### Mean nearest-neighbour distance, elastic constant C13 and elastic constant C33 of crystals of space group P-3m1

The workflow computed mean nearest-neighbour distance, elastic constant C13 and elastic constant C33 for 9 crystals of space group P-3m1. It used PET-OMat-S+D3(BJ) as the method and UPET as the program. The results are collected in the following table. The mean atomic mass is fixed by the composition. The calculations play no part in it.

\begin{tabular}{lrrrr}
\hline
crystal & mean atomic mass (u) & mean nearest-neighbour distance (Å) & C13 (GPa) & C33 (GPa) \\
\hline
Zr3HfSe8 & 90.33 & 2.68 & 14.1 & 58.25 \\
Mg3P2 & 26.97 & 2.56 & 38.5 & 106.21 \\
HfSnS4 & 70.91 & 2.56 & 10.8 & 42.02 \\
ZrHfS4 & 66.33 & 2.55 & 10.4 & 53.18 \\
La2O3 & 65.16 & 2.43 & 83.0 & 124.82 \\
YSc2N3 & 36.81 & 2.29 & 88.7 & 386.97 \\
Y2O3 & 45.16 & 2.27 & 100.7 & 166.56 \\
In2O3 & 55.53 & 2.17 & 106.3 & 109.81 \\
Sc2O3 & 27.58 & 2.10 & 129.3 & 207.71 \\
\hline
\end{tabular}

The elastic constant C13 is highest for Sc2O3 (129.3 GPa) and lowest for ZrHfS4 (10.4 GPa). In this table, a higher elastic constant C13 tends to go with a smaller mean nearest-neighbour distance. The tendency has exceptions. Compare Zr3HfSe8 with ZrHfS4. The elastic constant C13 is 14.1 GPa for Zr3HfSe8 and 10.4 GPa for ZrHfS4, so it is higher for Zr3HfSe8. The mean nearest-neighbour distance is 2.68 Å for Zr3HfSe8 and 2.55 Å for ZrHfS4, which is larger for Zr3HfSe8. Going down the group in the series Sc2O3 129.3 GPa, Y2O3 100.7 GPa, La2O3 83.0 GPa, the elastic constant C13 decreases at every step. Consider the 3 crystals that contain hafnium. Their elastic constant C13 averages 11.8 GPa. The remaining crystals average 91.1 GPa.